## Calculated volume per atom, formation energy and density of crystals of three elements

The following values of volume per atom, formation energy and density were calculated for 18 crystals of three elements with SevenNet-0, using SevenNet 0.13.0. The mean atomic mass is not a calculated result but follows from the formula.

| crystal | volume per atom (Å³) | formation energy (eV/atom) | density (g/cm³) | mean atomic mass (u) |
|---|---|---|---|---|
| ScBN2 (Amm2) | 9.657 | -1.1124 | 3.60 | 20.9 |
| TiSi3O8 (P-4m2) | 19.030 | -2.8859 | 1.89 | 21.7 |
| Ti3SiO8 (Immm) | 9.955 | -2.9194 | 4.17 | 25.0 |
| Al6Co2Ni (P-3m1) | 14.928 | -0.4515 | 4.18 | 37.6 |
| V4FeS8 (F-43m) | 17.006 | -0.8460 | 3.88 | 39.7 |
| Al2CdS4 (I-4) | 23.362 | -0.9892 | 2.99 | 42.1 |
| Mg2Ni3P (R-3m) | 12.917 | -0.5015 | 5.48 | 42.6 |
| GeSn3O8 (Cmmm) | 11.848 | -1.6595 | 6.50 | 46.4 |
| TaSbO5 (I4mm) | 18.851 | -1.9713 | 4.82 | 54.7 |
| In3P2N (P3m1) | 22.583 | 0.0293 | 5.15 | 70.1 |
| HfTa3O8 (P4/mmm) | 10.632 | -2.6659 | 11.05 | 70.8 |
| SiGe2Sn (P3m1) | 25.553 | 0.0538 | 4.74 | 73.0 |
| MnCuSb (I-4m2) | 18.979 | 0.0691 | 7.01 | 80.1 |
| Ti3AlRu8 (R3m) | 15.352 | -0.1345 | 8.83 | 81.6 |
| MgAg4Sn (F-43m) | 20.504 | -0.0478 | 7.75 | 95.7 |
| ZnSn2Te3 (P-3m1) | 29.634 | -0.2829 | 6.40 | 114.3 |
| Ag6AuPd (P4/mmm) | 17.715 | -0.0524 | 11.14 | 118.8 |
| TaNbMo (I4mm) | 17.452 | -0.2107 | 11.73 | 123.3 |

Where the mean atomic mass is higher, the density is usually higher as well. The tendency does not hold for ZnSn2Te3 and HfTa3O8. Although ZnSn2Te3 has the higher mean atomic mass, 114.3 u compared with 70.8 u, its density of 6.40 g/cm³ is lower than the 11.05 g/cm³ of HfTa3O8. The lower density of ZnSn2Te3 compared with HfTa3O8, despite its heavier atoms, follows from the larger volume per atom: 29.634 Å³ for ZnSn2Te3 and 10.632 Å³ for HfTa3O8.